**Crystals of two elements compared by Poisson's ratio and bulk modulus**

Below are the Poisson's ratio and bulk modulus of 16 crystals of two elements. They come from PET-OMat-S calculations in UPET 0.3.1.

```
crystal    structure  Poisson's ratio  bulk modulus (GPa)
SiGe7          P-43m           0.1927               58.15
SiSn     zinc blende           0.2170               52.37
Si9Ge             Cm           0.2173               84.35
SiSn          P6_3mc           0.2250               51.86
Co2Rh      CdI2 type           0.2656              188.19
Co2Mo       P6_3/mmc           0.2682              197.92
LaSm            R-3m           0.2858               26.99
NiIr            Pmmm           0.3009              259.11
MnFe3          Fm-3m           0.3079              176.26
ThAs2         P4/nmm           0.3192               90.03
Al3W2         I4/mmm           0.3257              152.91
YB6            Pm-3m           0.3259              169.26
La7Sc          P-6m2           0.3496               24.75
Hf3N4          I-43d           0.4030              145.63
MnAu5           Cmmm           0.4211              128.45
GaPb3          Fm-3m           0.4476               37.42
```

No clear trend connects the Poisson's ratio with the bulk modulus in this set. For the 4 crystals that contain silicon, the bulk modulus averages 61.68 GPa. The remaining crystals average 133.08 GPa. NiIr has the highest bulk modulus, 259.11 GPa. La7Sc has the lowest bulk modulus, 24.75 GPa.